The table lists the mean nearest-neighbour distance and elastic constant C44 of 10 crystals of space group F-43m, calculated with SevenNet-0 in SevenNet.

\begin{tabular}{lrr}
\hline
crystal & mean nearest-neighbour distance (Å) & C44 (GPa) \\
\hline
AlCoAgRu & 2.6593 & 4.7 \\
CrFeCoGe & 2.4732 & 8.1 \\
TiCu2Au & 2.6686 & 24.5 \\
AlCuAgRh & 2.6619 & 26.1 \\
MgGa2N2F2 & 1.9747 & 42.5 \\
MgSc2N2F2 & 2.0822 & 36.6 \\
TiCu2Ir & 2.6021 & 43.4 \\
Cu2AgSn & 2.7663 & 4.0 \\
MgAl2N2F2 & 1.9776 & 34.5 \\
MgIn2N2F2 & 2.0910 & 32.7 \\
\hline
\end{tabular}

Crystals with a higher elastic constant C44 mostly have a smaller mean nearest-neighbour distance. TiCu2Ir goes against this tendency: its elastic constant C44 is higher than that of MgAl2N2F2 (43.4 GPa against 34.5 GPa), yet its mean nearest-neighbour distance is larger (2.6021 Å against 1.9776 Å). The mean nearest-neighbour distance of Cu2AgSn, 2.7663 Å, is the largest value in the table, and that of MgGa2N2F2, 1.9747 Å, is the smallest.